Screening results: electron affinity, ionisation energy and band gap for films with (110) faces

We ran HSE06@PBE calculations in GPAW for 12 films with (110) faces. The table gives the resulting electron affinity, ionisation energy and band gap for each of them. Before these calculations, all structures had been relaxed with r2SCAN.

| crystal | crystal structure | film | electron affinity (eV) | ionisation energy (eV) | band gap (eV) |
|---|---|---|---|---|---|
| CdSe(110) | zinc blende | 10.9 Å | 4.3 | 6.22 | 1.951 |
| CdS(110) | zinc blende | 8.2 Å | 4.1 | 6.66 | 2.538 |
| SrC2(110) | I4/mmm | 11.6 Å | 2.6 | 5.53 | 2.975 |
| C(110) | diamond | 6.3 Å, H-capped | 0.8 | 3.86 | 3.014 |
| Zn2CdS3(110) | Cmc2_1 | 17.5 Å | 3.7 | 6.76 | 3.053 |
| ZnS(110) | zinc blende | 15.4 Å | 3.4 | 6.87 | 3.477 |
| Li2Se(110) | antifluorite | 8.5 Å | 1.9 | 5.84 | 3.983 |
| Li2S(110) | antifluorite | 22.1 Å | 1.7 | 6.13 | 4.418 |
| HfO2(110) | I4_1/amd | 7.0 Å | 2.1 | 7.14 | 5.091 |
| ZrSiO4(110) | I4_1/amd | 4.7 Å | 3.1 | 9.00 | 5.907 |
| LiF(110) | rock salt | 4.3 Å | 1.0 | 8.64 | 7.647 |
| K2SiF6(110) | Fm-3m | 5.7 Å | 1.2 | 10.06 | 8.901 |

K2SiF6(110) stands out with the highest ionisation energy in the table (10.06 eV), and C(110) has the lowest ionisation energy (3.86 eV). Crystals with a higher ionisation energy mostly have a larger band gap as well, though the trend is not strict. Compare CdSe(110) with C(110): the ionisation energy is higher for CdSe(110) (6.22 eV against 3.86 eV), while the band gap is smaller (1.951 eV against 3.014 eV).